### Point defects in crystals that contain silicon: outward shift of the neighbours, defect formation energy and maximum shift of a host atom

The outward shift of the neighbours, defect formation energy and maximum shift of a host atom below are computed values. We got them with LDA in VASP, for 9 point defects in crystals that contain silicon.

```json
[
  {"crystal": "Sr4SiIBr3", "crystal structure": "P-43m", "defect": "Br vacancy, cell of 35 atoms", "mean outward shift of neighbours (Å)": 0.56, "defect formation energy (eV)": 3.544, "max. shift of a host atom (Å)": 1.2},
  {"crystal": "Si3N4", "crystal structure": "P6_3/m", "defect": "Si vacancy, cell of 27 atoms", "mean outward shift of neighbours (Å)": 0.12, "defect formation energy (eV)": 12.440, "max. shift of a host atom (Å)": 0.2},
  {"crystal": "SiGeO4", "crystal structure": "Pc", "defect": "Ge-on-Si antisite, cell of 24 atoms", "mean outward shift of neighbours (Å)": 0.12, "defect formation energy (eV)": 3.631, "max. shift of a host atom (Å)": 0.1},
  {"crystal": "NbSiC2", "crystal structure": "P6_3mc", "defect": "Nb vacancy, cell of 31 atoms", "mean outward shift of neighbours (Å)": 0.09, "defect formation energy (eV)": 3.833, "max. shift of a host atom (Å)": 0.3},
  {"crystal": "VPt2Si3", "crystal structure": "Pmc2_1", "defect": "V-on-Si antisite (9-fold site), cell of 24 atoms", "mean outward shift of neighbours (Å)": 0.00, "defect formation energy (eV)": 1.517, "max. shift of a host atom (Å)": 0.1},
  {"crystal": "ZrBeSi", "crystal structure": "Cmcm", "defect": "Be-on-Si antisite, +0.75% biaxial strain in the (10-10) plane, cell of 24 atoms", "mean outward shift of neighbours (Å)": -0.07, "defect formation energy (eV)": 1.671, "max. shift of a host atom (Å)": 0.1},
  {"crystal": "NiPtSi2", "crystal structure": "P4mm", "defect": "Ni-on-Pt antisite, cell of 32 atoms", "mean outward shift of neighbours (Å)": -0.07, "defect formation energy (eV)": 0.210, "max. shift of a host atom (Å)": 0.1},
  {"crystal": "HfTi2WSi8", "crystal structure": "Pm", "defect": "Ti vacancy (site 1 of 2), cell of 23 atoms", "mean outward shift of neighbours (Å)": -0.09, "defect formation energy (eV)": 2.277, "max. shift of a host atom (Å)": 0.2},
  {"crystal": "SiGeN2O", "crystal structure": "Cc", "defect": "Si-on-Ge antisite, cell of 30 atoms", "mean outward shift of neighbours (Å)": -0.09, "defect formation energy (eV)": -2.781, "max. shift of a host atom (Å)": 0.2}
]
```

Put the outward shift of the neighbours next to the defect formation energy. Mostly, when one goes up, so does the other. The trend isn't perfect. Compare the Br vacancy in Sr4SiIBr3 with the Nb vacancy in NbSiC2. Outward shift of the neighbours: 0.56 Å and 0.09 Å. Defect formation energy: 3.544 eV and 3.833 eV. So the Br vacancy in Sr4SiIBr3 has the larger outward shift of the neighbours, but its defect formation energy is lower. Here's another one. The V-on-Si antisite in VPt2Si3 has the larger outward shift of the neighbours, 0.00 Å against -0.09 Å for the Ti vacancy in HfTi2WSi8. But its defect formation energy is lower: 1.517 eV against 2.277 eV. Which crystal has the highest defect formation energy? That's the Si vacancy in Si3N4, at 12.440 eV. The lowest belongs to the Si-on-Ge antisite in SiGeN2O, at -2.781 eV.

These are neutral defects. Any atom added or removed comes from or goes to the pure element.